**Calculated maximum zone-centre phonon frequency without LO shift, minimum optical phonon frequency and formation energy for crystals that contain arsenic**

Here we compare maximum zone-centre phonon frequency without LO shift, minimum optical phonon frequency and formation energy for 14 crystals that contain arsenic. The values come from calculations with PBEsol, run in VASP. The mean atomic mass is not a calculated result. It follows from the formula.

| crystal | structure | max. phonon at Γ, no LO shift (cm⁻¹) | min. optical phonon at Γ (cm⁻¹) | mean atomic mass (u) | formation energy (eV/atom) |
|---|---|---|---|---|---|
| InAuAs2 | P4/mmm | 174.4 | −80 | 115 | 0.25 |
| In5Sb2As3 | R3m | 211.2 | 25 | 104 | −0.12 |
| BaCdAsF | P4/nmm | 250.4 | 59 | 86 | −1.89 |
| Ga5SbAs4 | R3m | 262.7 | 37 | 77 | −0.25 |
| Sc3AgAs2Se2 | P-4m2 | 280.4 | 18 | 69 | −0.87 |
| ScAlAs2 | P-4m2 | 333.4 | 62 | 55 | −0.56 |
| Al3In2As3P2 | Imm2 | 404.8 | 50 | 60 | −0.35 |
| AlIn2AsP2 | Cm | 413.2 | 59 | 66 | −0.29 |
| InBAs2 | R3m | 621.5 | 55 | 69 | 0.27 |
| BaBiAsO6 | P312 | 637.3 | 89 | 57 | −1.65 |
| Al3B2As3P2 | R3m | 732.9 | 55 | 39 | −0.13 |
| GaAsN2 | P3m1 | 736.8 | 69 | 43 | 0.17 |
| B3AsP2 | Cmc2_1 | 784.2 | 134 | 28 | −0.28 |
| B2AsN | P-4m2 | 836.0 | 305 | 28 | 0.01 |

Maximum zone-centre phonon frequency without LO shift and formation energy do not follow each other in any clear way in this set. InBAs2 has the highest formation energy in the table, at 0.27 eV/atom. BaCdAsF has the lowest formation energy, at −1.89 eV/atom. Check the table for negative frequencies first. Each one is an imaginary frequency. Its presence shows that the structure is not stable in this form.